## Effective electron mass and band gap across crystals of four elements

For 13 crystals of four elements, effective electron mass and band gap were calculated with r2SCAN using VASP 6.6.1. The results are tabulated below. The mean atomic mass is not a calculated result but follows from the formula.

```
crystal             electron mass (mₑ)  band gap (eV)  mean atomic mass (u)
Ga4In4As7P (Pm)                  0.033          0.422                 80.85
Mg4Cd4Te5Se3 (Pm)                0.167          1.644                 88.86
Sc3Al2InN6 (P1)                  0.532          1.855                 32.31
Ca2PH3O6 (P-62m)                 0.579          2.003                 17.51
TiSi2GeO8 (Immm)                 1.153          2.143                 25.39
Mg2GaAgS4 (Pmn2_1)               0.245          2.810                 44.31
Y2GaInO6 (P-6m2)                 0.403          2.839                 45.83
Li2AlGaSe4 (I-4)                 0.314          3.155                 53.31
ZnCdW2O8 (P2)                    1.961          3.337                 56.12
Sc2AlGaO6 (P-6m2)                0.581          3.794                 28.26
TiSi2SnO8 (P3m1)                 1.115          4.229                 29.23
Sc2AlGaO6 (R3)                   2.449          4.888                 28.26
CaMgC2O6 (R-3)                   1.844          5.787                 18.44
```

- CaMgC2O6 has the largest band gap in the table, 5.787 eV. The smallest band gap, 0.422 eV, belongs to Ga4In4As7P.
- In most cases, the band gap increases as the effective electron mass does.
- One exception is Sc3Al2InN6 compared with Mg2GaAgS4: its effective electron mass is larger (0.532 mₑ against 0.245 mₑ), but its band gap is smaller (1.855 eV against 2.810 eV).
- The 3 crystals that contain indium have a mean band gap of 1.705 eV, the others one of 3.379 eV.

Calculations of this kind do not show whether all of these crystals can be made, and some exist only on paper.